The table below lists the shear modulus, Poisson's ratio and density of 11 crystals that contain chlorine. All values were calculated with SevenNet-0+D3(BJ) in SevenNet.

| crystal | shear modulus (GPa) | Poisson's ratio | density (g/cm³) |
|---|---|---|---|
| SbI3Cl3F5 (P1) | 2.92 | 0.37 | 3.666 |
| SbI3Cl2F6 (P-1) | 3.27 | 0.33 | 3.818 |
| Bi4S4I3Cl (Pm) | 9.15 | 0.32 | 6.639 |
| SbI3Cl7F (P1) | 3.70 | 0.31 | 3.356 |
| BaLiCl3 (cubic perovskite) | 18.77 | 0.29 | 3.622 |
| MgCd2Cl6 (P-31m) | 9.41 | 0.29 | 3.450 |
| MgZnCl4 (P2/m) | 11.35 | 0.28 | 2.918 |
| Mg2CdCl6 (P-31m) | 10.22 | 0.28 | 2.918 |
| KCl (rock salt) | 11.55 | 0.27 | 2.011 |
| HfTiCl8 (P-1) | 7.05 | 0.27 | 3.331 |
| BeCl2 (Ibam) | 6.79 | 0.22 | 2.009 |

The density and the Poisson's ratio tend to go together here. Where the density is higher, the Poisson's ratio is mostly higher as well. Bi4S4I3Cl and SbI3Cl3F5 show an exception. The density is higher for Bi4S4I3Cl (6.639 g/cm³, against 3.666 g/cm³ for SbI3Cl3F5), yet the Poisson's ratio of Bi4S4I3Cl is lower: 0.32 against 0.37.